**Values of formation energy, volume per atom and density for a set of crystals of space group C2/c**

The table lists the formation energy, volume per atom and density of 16 crystals of space group C2/c, calculated with PBE in the unnamed plane-wave code. The mean atomic mass is not a calculated result. It follows directly from the formula.

```
crystal,formation energy (eV/atom),volume per atom (Å³),density (g/cm³),mean atomic mass (u)
Co4B3,-0.2674,8.3,7.7,38.3
Cr2Br5,-0.6746,27.7,4.3,71.9
NaLiAg2O2,-0.8467,14.8,5.2,46.3
Zr2PtSnS8,-0.8962,23.2,4.5,62.7
YAuS3,-0.9555,23.6,5.4,76.4
Cr2Cl5,-0.9670,23.1,2.9,40.2
Li2PdO2,-1.0662,10.9,4.7,30.5
BaCuAgO2,-1.2566,18.1,6.3,68.1
RbBiO2,-1.3351,22.9,5.9,81.6
YScAlN3,-1.3846,11.8,4.8,33.8
Li2WO3,-1.9573,8.8,7.8,41.0
CaGa4O7,-2.0757,14.0,4.3,35.9
Ba2MnO3,-2.1877,18.2,5.7,62.9
Cr2F5,-2.4629,13.4,3.5,28.4
TiVO4,-2.6604,10.4,4.4,27.1
ScAlO3,-3.1483,9.7,4.1,24.0
```

Which crystal has the largest volume per atom? It is Cr2Br5, at 27.7 Å³. The smallest belongs to Co4B3, at 8.3 Å³. Now compare volume per atom and mean atomic mass. Crystals with a larger volume per atom mostly have a higher mean atomic mass as well. This is a tendency, not a strict rule.

Not every pair follows the trend. For Cr2F5 the volume per atom is 13.4 Å³ and the mean atomic mass is 28.4 u. For Li2WO3 they are 8.8 Å³ and 41.0 u. So Cr2F5 has the larger volume per atom, but its mean atomic mass is lower. Now group the crystals. Take the 3 that contain chromium. Their volume per atom averages 21.4 Å³. For the rest, the average is 15.0 Å³.